### Films with (101) faces: ionisation energy and surface energy

The table below lists ionisation energy and surface energy for 10 films with (101) faces. These are calculated values, obtained with r2SCAN using VASP 6.6.1.

```
crystal       crystal structure    film  ionisation energy (eV)  surface energy (J/m²)
ZrO2(101)              P4_2/nmc  14.7 Å                     7.1                  1.249
MgF2(101)                rutile   7.7 Å                     8.8                  0.918
GeO2(101)                rutile  12.1 Å                     7.7                  1.847
TlS(101)                 I4/mcm   7.7 Å                     5.2                  0.396
RbInTe2(101)             I4/mcm   8.5 Å                     4.9                  0.323
PtS(101)               P4_2/mmc  15.1 Å                     5.6                  0.922
ZnGa2S4(101)              I-42m   4.7 Å                     6.6                  0.617
BiVO4(101)               I4_1/a  14.0 Å                     6.3                  0.457
SiO2(101)              P4_12_12   8.2 Å                     9.0                  1.214
TlSe(101)                I4/mcm   5.4 Å                     5.6                  0.219
```

Of all the entries, GeO2(101) comes out with the highest surface energy (1.847 J/m²) and TlSe(101) with the lowest (0.219 J/m²). If you compare surface energies and ionisation energies, the crystals with the higher surface energies mostly also have the higher ionisation energies. ZrO2(101) and MgF2(101) are a case where the trend breaks. Although ZrO2(101) has the higher surface energy, at 1.249 J/m² versus 0.918 J/m², its ionisation energy is lower, at 7.1 eV versus 8.8 eV.